Calculated density and volume per atom of crystals of space group C2/m

For 7 crystals of space group C2/m, we calculated the density and volume per atom with PBE, using VASP 6.6.1, and the results are collected in the table below. The column for mean atomic mass is derived from each formula and does not depend on the calculations.

```
crystal	density (g/cm³)	volume per atom (Å³)	mean atomic mass (u)
LaY3Al8	4.1	20.88	51.79
CoPd	10.3	13.30	82.68
NaSc2CuO4	3.9	12.93	30.06
ZrHfN2	10.4	11.90	74.43
Mg3SnO4	4.5	11.87	31.95
Fe4Ni	8.1	11.59	56.41
Hf2Mo5N7	10.2	10.84	66.77
```

There is a broad tendency for the mean atomic mass to be higher in crystals whose density is higher. The trend does not hold for ZrHfN2 and CoPd. Although the density of ZrHfN2, 10.4 g/cm³, is higher than that of CoPd, 10.3 g/cm³, its mean atomic mass is lower, at 74.43 u against 82.68 u. Among these crystals, ZrHfN2 has the highest density at 10.4 g/cm³, while NaSc2CuO4 has the lowest at 3.9 g/cm³.

The densities here are likely slightly too low, since PBE usually gives volumes slightly larger than measured.